Below are the maximum shift of a host atom, outward shift of the neighbours and defect formation energy of 13 point defects in crystals that contain palladium. None of these values is measured: each was calculated with SevenNet-0, using SevenNet 0.13.0.

| crystal | crystal structure | defect | max. shift of a host atom (Å) | mean outward shift of neighbours (Å) | defect formation energy (eV) |
|---|---|---|---|---|---|
| Pd | fcc | Pd vacancy, cell of 26 atoms | 0.02 | -0.02 | 0.950 |
| Al2Pd | antifluorite | Al vacancy, cell of 47 atoms | 0.06 | 0.06 | 1.946 |
| NiPd2RuGe2 | P-4m2 | Ru-on-Ni antisite, cell of 24 atoms | 0.07 | 0.03 | 0.528 |
| TiPd3 | Cu3Au type | Pd vacancy, cell of 31 atoms | 0.08 | -0.03 | 0.636 |
| Li2ZnPd4Sn | R-3m | Sn-on-Zn antisite, cell of 32 atoms | 0.10 | 0.07 | -0.347 |
| Li2CdPd | Heusler | Pd-on-Cd antisite, cell of 32 atoms | 0.14 | -0.14 | -0.074 |
| CuPd2Sn | P4/mmm | Sn-on-Cu antisite, cell of 32 atoms | 0.19 | 0.07 | 0.075 |
| LaPd5 | P6/mmm | Pd vacancy (8-fold site), cell of 35 atoms | 0.20 | -0.11 | 0.367 |
| PdPtGe2 | Pmn2_1 | Pd vacancy, cell of 31 atoms | 0.22 | -0.08 | 1.067 |
| Pd2PtIrSi4 | Pm | Ir vacancy, cell of 31 atoms | 0.28 | -0.05 | 1.882 |
| PdPtTeS | Pmm2 | Te vacancy, cell of 31 atoms | 0.41 | 0.23 | 1.936 |
| SrPd2As2 | I4/mmm | As vacancy, cell of 24 atoms | 0.48 | 0.35 | 1.016 |
| Na4AuPd3Pb4 | C222 | Pd-on-Na antisite, cell of 24 atoms | 0.58 | -0.08 | 0.617 |

For this set of crystals, the maximum shift of a host atom neither rises nor falls consistently with the defect formation energy. Although the defect formation energy of the Al vacancy in Al2Pd (1.946 eV) is almost equal to that of the Te vacancy in PdPtTeS (1.936 eV), their maximum shifts of a host atom differ clearly, at 0.06 Å and 0.41 Å. We treat the defects as neutral and give their energies for exchange of atoms with the pure elements.